### Calculated band gaps of crystals of space group C2

The following data cover 10 crystals of space group C2. Their band gaps were calculated with RPBE, using VASP 6.6.1. The structures used had previously been relaxed with PBE. The mean atomic mass requires no calculation, being determined by the formula. It should be borne in mind that calculations such as these do not establish whether the crystals can be made. Several exist only on paper.

```
crystal,band gap (eV),mean atomic mass (u)
TiTaSi3Ge,0.00,64.28
In2Cu2Se3S,0.00,78.21
Ga2Cu2Se3S,0.23,66.94
ZnHg2Te3,0.64,141.56
CdHg2Te3,0.71,149.40
Al2Cu2Se3S,1.13,56.25
YScTa2O8,3.83,51.98
TiSi3O8,4.37,21.68
Si3GeO8,4.63,23.74
SiGeO4,4.73,27.45
```

The series Al2Cu2Se3S 1.13 eV, Ga2Cu2Se3S 0.23 eV, In2Cu2Se3S 0.00 eV, in which one element moves down its group, shows a band gap that falls at every step. Where the mean atomic mass is higher, the band gap is generally smaller. Compare CdHg2Te3 with TiTaSi3Ge: the mean atomic mass is 149.40 u for CdHg2Te3 and 64.28 u for TiTaSi3Ge, so higher for CdHg2Te3, whereas the band gap of CdHg2Te3, 0.71 eV, is larger than that of TiTaSi3Ge, 0.00 eV. Of the crystals listed, 4 contain oxygen. Their mean band gap is 4.39 eV, compared with 0.45 eV for the others.